For 6 crystals that contain silicon, the densities of states near the Fermi level below were calculated with r2SCAN+SOC in the unnamed code. The structures were relaxed beforehand with LDA. No calculation enters the mean atomic mass, which follows from the formula.

| crystal | structure | DOS within 0.2 eV of the Fermi level (states/eV per atom) | mean atomic mass (u) |
|---|---|---|---|
| Si3GeSnC3 | P3m1 | 0.121 | 39.0 |
| WMoSi4 | Cmmm | 0.067 | 65.4 |
| TiTaSi2 | Cmmm | 0.463 | 71.2 |
| In2SiS | R3m | 0.139 | 72.4 |
| ZrWSiN | R3m | 0.569 | 79.3 |
| PdPtSi2 | Pmc2_1 | 0.234 | 89.4 |

The density of states near the Fermi level is highest for ZrWSiN (0.569 states/eV per atom) and lowest for WMoSi4 (0.067 states/eV per atom). The density of states near the Fermi level tends to be higher where the mean atomic mass is higher. Compare WMoSi4 and Si3GeSnC3: the mean atomic mass is 65.4 u against 39.0 u, the density of states near the Fermi level 0.067 states/eV per atom against 0.121 states/eV per atom, so WMoSi4 combines a higher mean atomic mass with a density of states near the Fermi level that is lower. The density of states near the Fermi level of TiTaSi2 is 0.463 states/eV per atom, that of In2SiS 0.139 states/eV per atom, although their mean atomic mass is nearly the same (71.2 u against 72.4 u).